## Crystals of space group P4/mmm: calculated c-axis product of resistivity and mean free path, lattice parameter a and c-axis phonon-limited resistivity at 300 K

This table gathers calculated values of the c-axis product of resistivity and mean free path, lattice parameter a and c-axis phonon-limited resistivity at 300 K for 7 crystals of space group P4/mmm. All of them come from PBEsol calculations run in the unnamed code.

| crystal | c-axis product of resistivity and mean free path (×10⁻¹⁶ Ω m²) | a (Å) | c-axis phonon-limited resistivity at 300 K (μΩ cm) |
|---|---|---|---|
| TaAu | 14.26 | 2.8682 | 20 |
| TaIr | 6.59 | 2.8525 | 13 |
| TaRh | 6.04 | 2.8376 | 12 |
| Al3RhRu2 | 10.10 | 2.9704 | 10 |
| TaPt | 9.25 | 2.7901 | 10 |
| Al3Ni2Rh | 9.94 | 2.9004 | 8 |
| Al3RhIr2 | 25.63 | 2.9837 | 5 |

As a broad tendency, the crystals with a larger lattice parameter a are also the ones with a larger c-axis product of resistivity and mean free path, though not in every case. The comparison between TaIr and TaPt departs from this pattern, since TaIr has the larger lattice parameter a, 2.8525 Å against 2.7901 Å, while its c-axis product of resistivity and mean free path is smaller, 6.59 ×10⁻¹⁶ Ω m² against 9.25 ×10⁻¹⁶ Ω m². Of the crystals in the table, Al3RhIr2 has the largest c-axis product of resistivity and mean free path, at 25.63 ×10⁻¹⁶ Ω m², and TaRh the smallest c-axis product of resistivity and mean free path, at 6.04 ×10⁻¹⁶ Ω m².